### Crystals of space group I-4 that contain nitrogen: calculated minimum direct gaps

The following table summarizes the minimum direct gaps of 6 crystals of space group I-4 that contain nitrogen, as calculated with ABINIT 10.8.3 at the PBEsol level. The mean atomic mass in the table is not a result of the calculations but follows directly from the chemical formula.

| crystal | mean atomic mass (u) | minimum direct gap (eV) |
|---|---|---|
| Ga4InN5 | 46 | 1.18 |
| Mg2SiSnN4 | 31 | 2.44 |
| Li3TlH8N4 | 18 | 1.66 |
| Li3AgH8N4 | 12 | 2.09 |
| KLi3H8N4 | 8 | 2.34 |
| NaLi3H8N4 | 7 | 2.75 |

Crystals with a larger minimum direct gap tend to have a lower mean atomic mass. An exception is found for Mg2SiSnN4 and Li3AgH8N4. The minimum direct gap of Mg2SiSnN4 is larger (2.44 eV against 2.09 eV), yet its mean atomic mass is higher (31 u against 12 u). Of all entries, NaLi3H8N4 shows the largest minimum direct gap (2.75 eV) and Ga4InN5 the smallest (1.18 eV).